**Table of density and volume per atom for crystals of space group R-3m**

Calculations with PBE in VASP 6.6.1 gave the density and volume per atom of 12 crystals of space group R-3m. These values are collected in the table. The mean atomic mass comes from the formula alone. No calculation is needed for it.

```
crystal  density (g/cm³)  volume per atom (Å³)  mean atomic mass (u)
CaBe2O3             1.90                  15.5                  17.7
TiGe                6.08                  16.4                  60.2
Si3As               3.90                  16.9                  39.8
Zr2C                6.22                  17.3                  64.8
PrBe3Si             3.76                  17.3                  39.2
Ca2SeO              3.68                  19.8                  43.8
Ca2AlO              2.50                  20.5                  30.8
Mg5Se               2.43                  22.8                  33.4
Be3Te4              5.38                  23.7                  76.8
SnBi2O              9.44                  24.3                 138.2
Tl2As3              7.89                  26.7                 126.7
KCl2                1.93                  31.6                  36.7
```

SnBi2O has the highest density in the table, at 9.44 g/cm³. CaBe2O3 has the lowest, at 1.90 g/cm³. Where the mean atomic mass is higher, the density is mostly higher too. KCl2 is an exception. Its mean atomic mass is higher than that of Ca2AlO, 36.7 u against 30.8 u. Yet its density is lower, 1.93 g/cm³ against 2.50 g/cm³. KCl2 has the heavier atoms, yet it is the less dense of the two. Its atoms take up more room: 31.6 Å³ per atom against 20.5 Å³ for Ca2AlO. That accounts for it, since density is mean atomic mass over volume per atom. The mean density is 2.69 g/cm³ for the 3 crystals that contain calcium. It is 5.23 g/cm³ for the remaining ones.

Calculated with PBE, volumes usually exceed measured ones slightly. Densities fall slightly below measurement.